Each row of the table is one of 13 point defects in crystals that contain niobium. The columns give the substitution energy and density of states near the Fermi level from r2SCAN calculations. VASP was used for all of them.

<table>
<tr><th>crystal</th><th>crystal structure</th><th>defect</th><th>substitution energy (eV)</th><th>DOS within 0.4 eV of the Fermi level (states/eV per atom)</th></tr>
<tr><td>NbB2</td><td>P6/mmm</td><td>Ti-doped, cell of 24 atoms</td><td>-1.191</td><td>0.307</td></tr>
<tr><td>ZrHf3Nb4N8</td><td>P-6m2</td><td>O-doped, cell of 32 atoms</td><td>-1.183</td><td>0.349</td></tr>
<tr><td>TiTaNb2N4</td><td>P3m1</td><td>Zr-doped, cell of 32 atoms</td><td>-0.987</td><td>0.306</td></tr>
<tr><td>Nb3Pb</td><td>Pm-3n</td><td>Ga-doped, cell of 32 atoms</td><td>-0.984</td><td>1.082</td></tr>
<tr><td>Zr2TaNbN4</td><td>Pmm2</td><td>Ti-doped, cell of 32 atoms</td><td>-0.866</td><td>0.348</td></tr>
<tr><td>Ta2Nb3C5</td><td>R-3m</td><td>Zr-doped, cell of 40 atoms</td><td>-0.843</td><td>0.328</td></tr>
<tr><td>NbWMo</td><td>P3m1</td><td>Ti-doped, cell of 27 atoms</td><td>-0.043</td><td>0.521</td></tr>
<tr><td>TaNb3Al12</td><td>P2/m</td><td>Ga-doped, cell of 32 atoms</td><td>0.103</td><td>0.154</td></tr>
<tr><td>NbAl10W</td><td>P312</td><td>Si-doped, cell of 48 atoms</td><td>0.296</td><td>0.272</td></tr>
<tr><td>Nb3Au2</td><td>I4/mmm</td><td>Cu-doped, cell of 25 atoms</td><td>0.521</td><td>0.613</td></tr>
<tr><td>Nb2Cr2CN</td><td>P4mm</td><td>W-doped, cell of 24 atoms</td><td>1.135</td><td>0.412</td></tr>
<tr><td>TaNb2C3</td><td>P-3m1</td><td>W-doped, cell of 24 atoms</td><td>1.835</td><td>0.328</td></tr>
<tr><td>Nb4CoP</td><td>P4/mcc</td><td>Te-doped, cell of 24 atoms</td><td>3.181</td><td>0.780</td></tr>
</table>

There is no clear tendency linking the substitution energy to the density of states near the Fermi level here. Of all crystals in the table, Te-doped Nb4CoP has the highest substitution energy, at 3.181 eV. The lowest substitution energy belongs to Ti-doped NbB2, at -1.191 eV. Zr-doped TiTaNb2N4 and Ga-doped Nb3Pb have nearly the same substitution energy: -0.987 eV and -0.984 eV. Their density of states near the Fermi level differs clearly: 0.306 states/eV per atom against 1.082 states/eV per atom.

The defects are neutral. Their energies are for atoms exchanged with the pure elements.